**Crystals that contain silicon: density, band gap and volume per atom**

The table lists density, band gap and volume per atom for 7 crystals that contain silicon, calculated with r2SCAN+D4 in the unnamed plane-wave code.

| crystal | density (g/cm³) | band gap (eV) | volume per atom (Å³) |
|---|---|---|---|
| CdSiBi2 (I-42d) | 7.0 | 0.0 | 33.2 |
| CuSi2P3 (Imm2) | 3.3 | 0.0 | 17.7 |
| BaNa2Si4 (Ima2) | 2.7 | 1.3 | 26.0 |
| Cs2BaSi4 (Ima2) | 3.5 | 1.4 | 35.1 |
| SiC (zinc blende) | 3.2 | 1.7 | 10.3 |
| SiC (P6_3mc) | 3.2 | 2.6 | 10.3 |
| SiO2 (P4_12_12) | 2.4 | 6.4 | 13.7 |

Crystals with a larger band gap mostly have a lower density. SiC (zinc blende) and BaNa2Si4 depart from this. The band gap of SiC (zinc blende) is larger (1.7 eV against 1.3 eV), but its density is higher (3.2 g/cm³ against 2.7 g/cm³).